The table below gives calculated band gap, formation energy and density for 11 crystals of space group R-3c that contain oxygen, obtained with r2SCAN as implemented in VASP.

| crystal | band gap (eV) | formation energy (eV/atom) | density (g/cm³) |
|---|---|---|---|
| K6Br4O | 2.18 | −1.846 | 2.7 |
| Mg4PdO6 | 2.49 | −2.109 | 4.2 |
| Ca4PdO6 | 2.19 | −2.574 | 4.3 |
| ScInO3 | 2.51 | −2.720 | 5.6 |
| ZnGeO3 | 1.96 | −1.543 | 5.6 |
| SrSnO3 | 2.52 | −2.511 | 6.3 |
| CdSiO3 | 3.27 | −2.126 | 6.8 |
| LaGaO3 | 4.39 | −3.015 | 7.2 |
| LaAuO3 | 0.00 | −1.838 | 9.2 |
| TaAgO3 | 2.24 | −2.255 | 9.2 |
| NiBiO3 | 0.00 | −1.110 | 9.5 |

There is a broad tendency for a higher formation energy to go with a smaller band gap. CdSiO3 and Ca4PdO6 go against this tendency. The formation energy of CdSiO3 is higher (−2.126 eV/atom compared with −2.574 eV/atom), but its band gap, at 3.27 eV, is larger than the 2.19 eV of Ca4PdO6. For K6Br4O and LaAuO3, the formation energy is much the same, −1.846 eV/atom as against −1.838 eV/atom. The band gap is not: 2.18 eV for K6Br4O and 0.00 eV for LaAuO3.